The density and formation energy of crystals of four elements

For 19 crystals of four elements, the density and formation energy were calculated with PET-OMAD-S using UPET 0.3.1, and the results are gathered in the following table. The column of mean atomic masses stands apart from the rest, as these values follow from the formula rather than from the calculations.

<table>
<tr><th>crystal</th><th>structure</th><th>density (g/cm³)</th><th>formation energy (eV/atom)</th><th>mean atomic mass (u)</th></tr>
<tr><td>Na2Mg2TeC</td><td>Pmm2</td><td>2.711</td><td>0.08</td><td>39.0</td></tr>
<tr><td>Mg2Al3InS8</td><td>R-3m</td><td>3.041</td><td>−1.13</td><td>35.8</td></tr>
<tr><td>Al4SbAsP2</td><td>R3m</td><td>3.312</td><td>−0.37</td><td>45.8</td></tr>
<tr><td>Cs2SnI5Br</td><td>I4mm</td><td>4.856</td><td>−1.13</td><td>122.1</td></tr>
<tr><td>B3SbAsP</td><td>Imm2</td><td>5.084</td><td>0.04</td><td>43.3</td></tr>
<tr><td>AlGa3Sb2As2</td><td>Pmm2</td><td>5.097</td><td>−0.21</td><td>78.7</td></tr>
<tr><td>AlGa2In2As5</td><td>Imm2</td><td>5.143</td><td>−0.27</td><td>77.1</td></tr>
<tr><td>AlGaInSb3</td><td>P1</td><td>5.218</td><td>−0.10</td><td>96.1</td></tr>
<tr><td>Ga3In2SbAs4</td><td>Cm</td><td>5.503</td><td>−0.22</td><td>86.0</td></tr>
<tr><td>In6Sb3As2P</td><td>P31m</td><td>5.545</td><td>−0.10</td><td>102.9</td></tr>
<tr><td>AlInCu2Te4</td><td>I-4</td><td>5.708</td><td>−0.24</td><td>97.4</td></tr>
<tr><td>GaIn4B3Sb8</td><td>P3m1</td><td>5.954</td><td>0.30</td><td>96.0</td></tr>
<tr><td>InGeSbSe4</td><td>I-4m2</td><td>6.008</td><td>−0.24</td><td>89.3</td></tr>
<tr><td>AlTlPN</td><td>Pmc2_1</td><td>6.365</td><td>−0.20</td><td>69.1</td></tr>
<tr><td>HfTi2NbSi4</td><td>Pmmm</td><td>6.504</td><td>−0.53</td><td>59.9</td></tr>
<tr><td>ZnHg3Te2Se2</td><td>Cm</td><td>7.511</td><td>−0.24</td><td>135.0</td></tr>
<tr><td>GeSnPb3C3</td><td>Cm</td><td>8.615</td><td>1.14</td><td>106.1</td></tr>
<tr><td>Ta3GeSnC3</td><td>R3m</td><td>10.003</td><td>0.39</td><td>96.3</td></tr>
<tr><td>BaTiIr6Si4</td><td>P6/mmm</td><td>12.434</td><td>−0.55</td><td>120.9</td></tr>
</table>

Taken as a group, the 3 crystals that contain carbon show a mean formation energy of 0.54 eV/atom, compared with −0.32 eV/atom for the others. For the crystals considered here, knowing the density says little about the formation energy, as no consistent relation between them can be seen.

Calculations of this kind cannot show whether all of these crystals can actually be made, and some of them exist only on paper.